### Computed mean nearest-neighbour distance and surface energy for films that contain zinc

Below are calculated mean nearest-neighbour distance and surface energy for 8 films that contain zinc. The values come from PET-OMat-S+D3(BJ) calculations run in UPET.

| crystal | crystal structure | film | mean nearest-neighbour distance (Å) | surface energy (J/m²) |
|---|---|---|---|---|
| ZnHg4Te5(11-20) | R3m | 9.1 Å | 2.73 | 0.3 |
| ZnSb(010) | Pbca | 3.8 Å | 2.58 | 0.5 |
| ZnCdSe2(11-20) | R3m | 4.2 Å | 2.45 | 0.4 |
| ZnHg2TeS2(100) | Imm2 | 6.4 Å | 2.44 | 0.4 |
| Zn5Te2SeS2(010) | Imm2 | 8.2 Å | 2.42 | 0.5 |
| Zn2SeS(11-20) | P3m1 | 5.8 Å | 2.32 | 0.6 |
| MgZn3O4(010) | Amm2 | 11.9 Å | 1.93 | 2.8 |
| ZnGeN2(100) | Pna2_1 | 8.3 Å | 1.84 | 1.9 |

A higher surface energy mostly goes with a smaller mean nearest-neighbour distance. ZnSb(010) and ZnHg2TeS2(100) do not follow this: ZnSb(010) has the higher surface energy (0.5 J/m² against 0.4 J/m²), but its mean nearest-neighbour distance is larger (2.58 Å against 2.44 Å). The 3 crystals that contain tellurium have a mean surface energy of 0.4 J/m². For the others, the mean is 1.2 J/m².